# Distance to the site's neighbours and change in volume per atom in a set of point defects in crystals that contain hydrogen

The table gives calculated distance to the site's neighbours and change in volume per atom for 10 point defects in crystals that contain hydrogen. The calculations were done in VASP at the PBEsol level.

```
crystal	crystal structure	defect	mean distance to neighbours (Å)	change in volume (%)
BaH2	fluorite	K-doped, cell of 48 atoms	2.87	0.400
YH2Cl	P6/mmm	25% Se	2.67	1.445
BaScGeH	P-6m2	Sr-doped, cell of 32 atoms	2.62	-0.899
Mg2OsH6	Fm-3m	Li-doped, cell of 72 atoms	2.31	0.174
RbLi2H3	P-3m1	25% Mg	2.19	4.064
GdH2	fluorite	12.5% Lu	2.19	-1.955
TiH	rock salt	W-doped, cell of 32 atoms	2.00	-0.216
ZrTiH4	C2/m	W-doped, cell of 24 atoms	1.89	-3.192
V2H	I4_1/amd	6.25% Ni	1.79	-0.996
LiTeH	Pmc2_1	25% P	1.44	-16.943
```

The change in volume per atom ranges from -16.943 % for LiTeH with 25% P up to 4.064 % for RbLi2H3 with 25% Mg. Crystals with a larger change in volume per atom mostly also have a larger distance to the site's neighbours. RbLi2H3 with 25% Mg and Sr-doped BaScGeH depart from this pattern. The change in volume per atom is larger for RbLi2H3 with 25% Mg (4.064 %) than for Sr-doped BaScGeH (-0.899 %), yet the distance to the site's neighbours of RbLi2H3 with 25% Mg, at 2.19 Å, is smaller than the 2.62 Å found for Sr-doped BaScGeH.